## Surface energy, minimum direct gap and electron affinity across films with (010) faces that contain selenium, calculated values

For 8 films with (010) faces that contain selenium I calculated the surface energy, minimum direct gap and electron affinity with PBE in VASP 6.6.1. The results are in the table that follows.

| crystal | crystal structure | film | surface energy (J/m²) | minimum direct gap (eV) | electron affinity (eV) |
|---|---|---|---|---|---|
| GeSn2Te2Se(010) | P2_1/m | 4.3 Å | 0.14 | 0.9 | 3.8 |
| Pb5SeS4(010) | C2/m | 4.3 Å | 0.17 | 1.8 | 3.1 |
| Cd4Te3Se(010) | Cm | 6.9 Å | 0.19 | 1.7 | 3.9 |
| Ge5Te3SeS(010) | Cm | 8.2 Å | 0.20 | 0.9 | 4.0 |
| GaCuTeSe(010) | Cc | 4.2 Å | 0.24 | 1.6 | 3.8 |
| InCuSeS(010) | Cc | 4.1 Å | 0.27 | 1.3 | 4.0 |
| Zn2CdSe2S(010) | Cm | 8.1 Å | 0.28 | 1.8 | 4.0 |
| Zn2Cd3Se3S2(010) | Cm | 6.2 Å | 0.33 | 1.7 | 4.1 |

I find the highest surface energy for Zn2Cd3Se3S2(010), 0.33 J/m², and the lowest surface energy for GeSn2Te2Se(010), 0.14 J/m². Electron affinity and surface energy broadly move together. Most crystals with a larger electron affinity also have a higher surface energy.

An example against the trend: Cd4Te3Se(010) has a larger electron affinity than GaCuTeSe(010), 3.9 eV compared with 3.8 eV, and still a lower surface energy, 0.19 J/m² compared with 0.24 J/m². Averaged over the 4 crystals that contain tellurium, the surface energy is 0.19 J/m², against 0.26 J/m² for the rest.